The Poisson's ratio, longitudinal speed of sound, mean nearest-neighbour distance and Debye temperature shown in the table for 9 crystals of space group Cmmm are not measured but computed, using SevenNet-l3i5 as implemented in SevenNet.

```
crystal      Poisson's ratio  longitudinal speed of sound (km/s)  mean nearest-neighbour distance (Å)  elastic Debye temperature (K)
AlRe2B2                 0.32                                 4.7                                 2.14                         361.08
ZrHfN                   0.35                                 5.0                                 2.25                         316.67
Al8Ni5Cu2Ir             0.40                                 5.4                                 2.51                         312.63
LuYMgGe2                0.30                                 4.2                                 2.75                         270.57
NbMo3                   0.42                                 5.5                                 2.72                         265.58
TiMo7                   0.43                                 5.6                                 2.72                         264.66
Cd3SnS4                 0.35                                 4.1                                 2.76                         238.56
Ta3Nb                   0.46                                 3.8                                 2.87                         138.64
TaNb                    0.46                                 4.0                                 2.87                         136.75
```

The table suggests that the mean nearest-neighbour distance runs against the Debye temperature, so that a higher Debye temperature generally goes along with a smaller mean nearest-neighbour distance. LuYMgGe2 and TiMo7 run against this tendency. LuYMgGe2 has the higher Debye temperature (270.57 K against 264.66 K), while its mean nearest-neighbour distance of 2.75 Å is larger than the 2.72 Å of TiMo7.